For 7 crystals of space group P2/c that contain oxygen I calculated lattice parameter c, bulk modulus and mean nearest-neighbour distance with r2SCAN. The runs were done in the unnamed code, and the results are in the table.

```
crystal  c (Å)  bulk modulus (GPa)  mean nearest-neighbour distance (Å)
LaTaO4    5.48              146.57                               2.0026
ZnSnO3    5.43              125.55                               1.9958
LaNbO4    5.50              143.63                               1.9944
YNbO4     5.31              162.08                               1.9678
TaInO4    5.17              190.38                               1.9623
LuNbO4    5.25              166.56                               1.9595
ScNbO4    5.09              180.61                               1.9424
```

The largest lattice parameter c in the table belongs to LaNbO4 (5.50 Å), the smallest to ScNbO4 (5.09 Å). There is a positive tendency between mean nearest-neighbour distance and lattice parameter c. Where the mean nearest-neighbour distance is larger, the lattice parameter c is mostly larger too. LaTaO4 goes against this: its mean nearest-neighbour distance is larger than that of LaNbO4 (2.0026 Å against 1.9944 Å), yet its lattice parameter c is smaller (5.48 Å against 5.50 Å).